### Calculated band gaps across crystals of three elements

For 7 crystals of three elements, we calculate the band gaps with PBE, running the calculations in GPAW 26.7.0, and collect the results in the table below. Before these calculations, PBE+D3(BJ) relaxes the crystal structures. We take the mean atomic mass straight from each formula rather than from the calculations.

| crystal | structure | band gap (eV) | mean atomic mass (u) |
|---|---|---|---|
| TaPtTe4 | P2/m | 0.00 | 147.7 |
| WBiBr | P-6m2 | 0.00 | 157.6 |
| ReW3S8 | P-6m2 | 0.00 | 82.9 |
| W3MoSe12 | P4 | 0.26 | 99.7 |
| NbBiC2 | R3m | 0.33 | 81.5 |
| WMoS4 | Cm | 0.81 | 68.0 |
| LiBiO2 | P4mm | 1.47 | 62.0 |

Sort the crystals by mean atomic mass, and their band gaps mostly run the other way. With a mean atomic mass of 99.7 u, W3MoSe12 outranks ReW3S8 at 82.9 u. Its band gap, however, comes out larger: 0.26 eV for W3MoSe12 against 0.00 eV for ReW3S8.